### A table of mean nearest-neighbour distance, formation energy and minimum direct gap for crystals of three elements

We begin with a table of 12 crystals of three elements. It shows the mean nearest-neighbour distance, formation energy and minimum direct gap of each crystal, calculated in SIESTA with PBEsol+D3.

| crystal | mean nearest-neighbour distance (Å) | formation energy (eV/atom) | minimum direct gap (eV) |
|---|---|---|---|
| MgZnCl4 (C2/m) | 2.465 | -1.7090 | 4.678 |
| Mg3Te2S (I-4m2) | 2.618 | -1.0205 | 2.266 |
| Na3SI (Pm-3m) | 2.831 | -1.3604 | 2.542 |
| Al5InP6 (P31m) | 2.379 | -0.4989 | 2.131 |
| Ag2SiF6 (Fm-3m) | 1.928 | -2.3081 | 2.627 |
| NaMgF3 (cubic perovskite) | 2.124 | -3.4021 | 6.418 |
| Al3BN4 (P-43m) | 1.734 | -1.4716 | 3.220 |
| In3Se2S (Cm) | 2.593 | -0.5619 | 0.373 |
| MgCdTe2 (I-42d) | 2.781 | -0.5381 | 1.702 |
| InSbSe3 (R3m) | 2.767 | -0.4344 | 0.568 |
| KPbF3 (cubic perovskite) | 2.562 | -2.6078 | 2.774 |
| AlGa3P4 (P-4m2) | 2.359 | -0.4393 | 1.516 |

Among these crystals, the formation energy is highest for InSbSe3 and lowest for NaMgF3, with values of -0.4344 eV/atom and -3.4021 eV/atom respectively. Broadly speaking, the formation energy decreases as the minimum direct gap increases in this set, so that a larger minimum direct gap generally means a lower formation energy. The tendency does not hold for every pair. Compare MgZnCl4 and KPbF3: MgZnCl4 has the larger minimum direct gap (4.678 eV against 2.774 eV), while its formation energy is higher (-1.7090 eV/atom against -2.6078 eV/atom).